The 17 crystals of three elements in this table are compared by minimum direct gap, shear modulus and bulk modulus. The calculations used rev-vdW-DF2 and were run in CP2K 2026.2. Unlike the calculated properties, the mean atomic mass requires nothing beyond the formula.

```
crystal,mean atomic mass (u),minimum direct gap (eV),shear modulus (GPa),bulk modulus (GPa)
Zn3CdS4 (P-43m),54.6,1.5,22,67.02
RuAsP (Pmn2_1),69.0,0.8,121,165.70
WMo3Te8 (Imm2),124.4,0.9,28,39.06
Sc2AlN3 (P-3m1),26.5,1.8,152,214.85
SnSeS (P-3m1),76.6,0.6,20,34.97
Al2SeS (P-6m2),41.2,2.1,20,32.84
SrZrN2 (R-3m),51.7,0.7,113,153.60
ScPtSb (half-Heusler),120.6,0.6,53,114.65
Pt2SnS6 (P-31m),77.9,1.0,23,40.03
PtSnS4 (P3m1),73.7,1.3,26,43.38
Li2NiO2 (Immm),20.9,1.1,50,99.00
SrZrO3 (cubic perovskite),45.4,3.6,95,159.02
CaGeO3 (cubic perovskite),32.1,1.2,118,163.72
ZnSnS2 (R3m),62.1,1.0,15,28.18
Sb2Te2S (R3m),106.2,0.2,26,43.58
ScNiSb (half-Heusler),75.1,1.2,66,105.40
Zr2Se3S (P3m1),75.2,0.9,25,36.13
```

As a rule, a higher shear modulus goes with a higher bulk modulus, though not in every case. Compare WMo3Te8 (shear modulus 28 GPa, bulk modulus 39.06 GPa) with Zn3CdS4 (shear modulus 22 GPa, bulk modulus 67.02 GPa). The shear modulus is higher for WMo3Te8, but the bulk modulus is lower, contrary to the tendency.